## Table of degree of spin polarisation near the Fermi level, maximum atomic spin moment and density of states near the Fermi level for a set of crystals of space group Fm-3m that contain oxygen

For 17 crystals of space group Fm-3m that contain oxygen, the degree of spin polarisation near the Fermi level, maximum atomic spin moment and density of states near the Fermi level have been calculated with PBEsol, using GPAW. The results are collected in the table below. The mean atomic mass is included for reference. It is obtained from the formula and does not depend on the calculations.

| crystal | mean atomic mass (u) | degree of spin polarisation (%) | max. spin moment of an atom (μB) | DOS within 0.2 eV of the Fermi level (states/eV per atom) |
|---|---|---|---|---|
| Sr2FeWO6 | 51 | 100.0 | 3.6 | 0.19 |
| Ba2FeWO6 | 61 | 100.0 | 3.6 | 0.22 |
| Ba2MnMoO6 | 52 | 6.6 | 3.5 | 0.34 |
| Sr2MnWO6 | 51 | 18.9 | 3.5 | 0.31 |
| Sr2CoWO6 | 51 | 97.5 | 2.6 | 0.42 |
| CaFe2GeO6 | 32 | 34.1 | 2.6 | 0.24 |
| Sr2CrWO6 | 51 | 100.0 | 2.1 | 0.15 |
| CaLaCo2O6 | 39 | 82.2 | 1.6 | 0.86 |
| Ca2ZrRuO6 | 37 | 66.5 | 1.4 | 0.27 |
| ZrRuPb2O6 | 70 | 73.6 | 1.4 | 0.30 |
| SrCaRu2O6 | 43 | 8.8 | 1.1 | 0.50 |
| Sr2MgOsO6 | 49 | 47.6 | 1.1 | 0.43 |
| La2TiCoO6 | 48 | 99.1 | 0.9 | 0.22 |
| Ca2MgOsO6 | 39 | 27.2 | 0.9 | 0.45 |
| TaRuSn2O6 | 62 | 48.9 | 0.7 | 0.35 |
| La2TiCuO6 | 49 | 95.8 | 0.6 | 0.22 |
| ReWPb2O6 | 88 | 2.5 | 0.2 | 0.45 |

A higher degree of spin polarisation near the Fermi level is, for the most part, accompanied by a lower density of states near the Fermi level. This does not hold for CaLaCo2O6 and Ba2MnMoO6. The degree of spin polarisation near the Fermi level is 82.2 % for CaLaCo2O6 and 6.6 % for Ba2MnMoO6, while the density of states near the Fermi level is 0.86 states/eV per atom and 0.34 states/eV per atom, so the density of states near the Fermi level of CaLaCo2O6 is higher. A distinction can be drawn between the 3 crystals that contain cobalt, with a mean degree of spin polarisation near the Fermi level of 92.9 %, and the rest, with 52.2 %.